The band gaps of 14 crystals that contain oxygen were calculated with PBEsol, using VASP, and are given in the table. All structures had been relaxed with PBE before these calculations. Mean atomic mass is taken from the formula alone.

```
crystal                 band gap (eV)  mean atomic mass (u)
Li6MgO4 (P6_3mc)                4.248                 11.81
GaBO3 (R-3c)                    3.737                 25.71
KBrO3 (R3m)                     3.921                 33.40
BaSrCa2Ti4O12 (I4/mmm)          1.733                 34.43
MgZn2CuO4 (P-42m)               0.000                 35.33
CsKINO8 (I-4m2)                 0.000                 36.74
SrCaZr2O6 (P4/mmm)              3.239                 40.61
SiSb2O5 (Cmc2_1)                2.636                 43.95
ScTaO4 (P-4m2)                  2.523                 48.32
Sr3ZrSn2O9 (P-3m1)              2.741                 49.03
Ba4Ti5PbO15 (P4/mmm)            1.700                 49.43
ZrHfO4 (P2_1/m)                 4.188                 55.62
La2LuAlO6 (Pm)                  3.587                 57.58
BaSrTiPbO6 (Pmm2)               1.165                 57.60
```

Li6MgO4 and ZrHfO4 differ little in band gap, 4.248 eV against 4.188 eV, yet clearly in mean atomic mass, 11.81 u against 55.62 u. Here band gap says little about mean atomic mass. Mean band gap: 1.533 eV for the 3 crystals that contain barium, 2.802 eV for the others.